This entry collects the elastic constant C44, Debye temperature and elastic constant C12 of 12 crystals of space group Im-3m. All values come from SevenNet-0 calculations run in SevenNet.

| crystal | C44 (GPa) | elastic Debye temperature (K) | C12 (GPa) |
|---|---|---|---|
| V3Sb7 | 20 | 194 | 57.9 |
| In4Pt | 8 | 113 | 63.0 |
| Ba4Sn3PbO12 | 72 | 433 | 70.7 |
| Ba4ZrSn3O12 | 82 | 477 | 85.3 |
| Ba4HfSn3O12 | 85 | 464 | 85.4 |
| Al7Pt3 | 14 | 214 | 97.5 |
| Hf3NbAl12 | 29 | 252 | 100.0 |
| W3Sb7 | 36 | 204 | 105.2 |
| Nb4Co7Ge6 | 57 | 369 | 155.0 |
| Ta7In | 18 | 132 | 173.7 |
| AgMo7 | 31 | 238 | 197.3 |
| FeMo7 | 7 | 179 | 216.5 |

Of the crystals in the table, FeMo7 has the highest elastic constant C12, at 216.5 GPa, and V3Sb7 has the lowest, at 57.9 GPa. Within this table there is no discernible connection between the elastic constant C12 and the elastic constant C44. Separating out the 3 crystals that contain barium gives a mean elastic constant C12 of 80.5 GPa for that group and 129.6 GPa for the remainder.